For 9 crystals of space group Imm2, we calculated the transverse speed of sound and shear modulus with MACE-MPA-0, using MACE 0.3.16, and the results are collected in the table below. The mean atomic mass in the table is not a calculated result, but follows directly from the chemical formula.

| crystal | transverse speed of sound (km/s) | mean atomic mass (u) | shear modulus (GPa) |
|---|---|---|---|
| Ti2NbCN2 | 5.141 | 38 | 166.2 |
| Ta2NbCo12Mo | 3.041 | 79 | 100.2 |
| Al3In2As3P2 | 2.834 | 60 | 32.7 |
| NiCuRu | 2.765 | 74 | 76.5 |
| NbRhIr2O8 | 2.663 | 59 | 60.9 |
| LiLaRu2O6 | 2.632 | 44 | 43.8 |
| Al3In2As5 | 2.490 | 69 | 27.6 |
| Ga3In2As5 | 2.210 | 81 | 25.3 |
| Zn2CdHg2Te5 | 1.567 | 128 | 15.4 |

Of all the entries, Ti2NbCN2 reaches the highest transverse speed of sound, 5.141 km/s, whereas Zn2CdHg2Te5 shows the lowest, 1.567 km/s. Crystals with a higher shear modulus tend to have a higher transverse speed of sound as well.

The trend does not hold for NbRhIr2O8 and Al3In2As3P2. Although the shear modulus of NbRhIr2O8, 60.9 GPa, is higher than that of Al3In2As3P2, 32.7 GPa, its transverse speed of sound is lower, at 2.663 km/s against 2.834 km/s. The mean transverse speed of sound is 3.615 km/s among the 3 crystals that contain niobium and 2.416 km/s among the rest.